**Density and bulk modulus of crystals of space group Cm**

For 12 crystals of space group Cm, the table gives density and bulk modulus. The values come from SevenNet-0 calculations run in SevenNet 0.13.0.

| crystal | density (g/cm³) | bulk modulus (GPa) |
|---|---|---|
| In6Sb2AsP3 | 5.0 | 41.1 |
| Mg2ZnCd2O5 | 4.9 | 107.5 |
| MgZn2Cd2O5 | 5.4 | 109.1 |
| ZrHfTi2Si8 | 5.2 | 130.5 |
| Sc3NiBC3 | 4.3 | 147.6 |
| YAl2Ga2InN6 | 5.1 | 147.7 |
| Sc2AlGaSiO8 | 4.1 | 151.3 |
| Hf2TiVO8 | 6.0 | 153.1 |
| Y3Sc2InN6 | 5.7 | 160.8 |
| Fe2CoPdB2 | 8.4 | 222.7 |
| Hf2Ti3MoN6 | 9.0 | 258.7 |
| HfTa2Nb3N6 | 11.3 | 306.3 |

On the whole, bulk modulus follows density: where the density is higher, the bulk modulus tends to be higher. The trend does not hold for MgZn2Cd2O5 and Sc2AlGaSiO8. Although the density of MgZn2Cd2O5 is higher (5.4 g/cm³ versus 4.1 g/cm³), its bulk modulus is lower (109.1 GPa versus 151.3 GPa).

The tendency also fails for In6Sb2AsP3 and Sc3NiBC3. Although In6Sb2AsP3 has the higher density of the two (5.0 g/cm³ versus 4.3 g/cm³), its bulk modulus is lower: 41.1 GPa against 147.6 GPa. Bulk modulus ranges from 41.1 GPa for In6Sb2AsP3 up to 306.3 GPa for HfTa2Nb3N6. The density barely separates In6Sb2AsP3 (5.0 g/cm³) from YAl2Ga2InN6 (5.1 g/cm³), whereas the bulk modulus does: 41.1 GPa against 147.7 GPa. Averaged over the 4 crystals that contain nitrogen, the bulk modulus is 218.4 GPa. The remaining crystals average 132.9 GPa.